Mean nearest-neighbour distance, formation energy, maximum zone-centre phonon frequency without LO shift and minimum optical phonon frequency for a set of crystals that contain sodium

The table below lists the mean nearest-neighbour distance, formation energy, maximum zone-centre phonon frequency without LO shift and minimum optical phonon frequency of 9 crystals that contain sodium, all calculated with SevenNet-0 in SevenNet 0.13.0.

```json
[
  {"crystal": "NaAlPt3", "structure": "P6/mmm", "mean nearest-neighbour distance (Å)": 2.64, "formation energy (eV/atom)": -0.62, "max. phonon at Γ, no LO shift (cm⁻¹)": 386, "min. optical phonon at Γ (cm⁻¹)": 50.2},
  {"crystal": "NaLaHfPbO6", "structure": "F-43m", "mean nearest-neighbour distance (Å)": 2.23, "formation energy (eV/atom)": -2.32, "max. phonon at Γ, no LO shift (cm⁻¹)": 838, "min. optical phonon at Γ (cm⁻¹)": -245.0},
  {"crystal": "Na2YTe2F", "structure": "Cmmm", "mean nearest-neighbour distance (Å)": 2.76, "formation energy (eV/atom)": -1.68, "max. phonon at Γ, no LO shift (cm⁻¹)": 162, "min. optical phonon at Γ (cm⁻¹)": -109.6},
  {"crystal": "BaNaZr2O6", "structure": "P4/mmm", "mean nearest-neighbour distance (Å)": 2.29, "formation energy (eV/atom)": -2.80, "max. phonon at Γ, no LO shift (cm⁻¹)": 686, "min. optical phonon at Γ (cm⁻¹)": -62.7},
  {"crystal": "Na2CuGe2O6", "structure": "P2_1/c", "mean nearest-neighbour distance (Å)": 1.87, "formation energy (eV/atom)": -1.56, "max. phonon at Γ, no LO shift (cm⁻¹)": 762, "min. optical phonon at Γ (cm⁻¹)": 35.8},
  {"crystal": "Na3I2Cl", "structure": "P-3m1", "mean nearest-neighbour distance (Å)": 3.09, "formation energy (eV/atom)": -1.53, "max. phonon at Γ, no LO shift (cm⁻¹)": 167, "min. optical phonon at Γ (cm⁻¹)": 39.6},
  {"crystal": "NaSrLaTeO6", "structure": "F-43m", "mean nearest-neighbour distance (Å)": 2.14, "formation energy (eV/atom)": -2.21, "max. phonon at Γ, no LO shift (cm⁻¹)": 776, "min. optical phonon at Γ (cm⁻¹)": -225.3},
  {"crystal": "Na6BiP", "structure": "P-6m2", "mean nearest-neighbour distance (Å)": 2.99, "formation energy (eV/atom)": -0.32, "max. phonon at Γ, no LO shift (cm⁻¹)": 189, "min. optical phonon at Γ (cm⁻¹)": 47.8},
  {"crystal": "NaSbSeO", "structure": "R3m", "mean nearest-neighbour distance (Å)": 2.58, "formation energy (eV/atom)": -0.83, "max. phonon at Γ, no LO shift (cm⁻¹)": 266, "min. optical phonon at Γ (cm⁻¹)": -118.2}
]
```

Of all the crystals here, Na3I2Cl has the largest mean nearest-neighbour distance (3.09 Å), while Na2CuGe2O6 has the smallest (1.87 Å). There is a general tendency in the table for the mean nearest-neighbour distance to decrease as the maximum zone-centre phonon frequency without LO shift increases. You can see an exception in NaLaHfPbO6 and Na2CuGe2O6: NaLaHfPbO6 has the higher maximum zone-centre phonon frequency without LO shift of the two, 838 cm⁻¹ compared with 762 cm⁻¹, and still its mean nearest-neighbour distance (2.23 Å) is larger than that of Na2CuGe2O6 (1.87 Å).

When you look through the phonon frequencies in the table, keep in mind that a negative value stands for an imaginary frequency, so any such value shows that the structure is not stable in this form.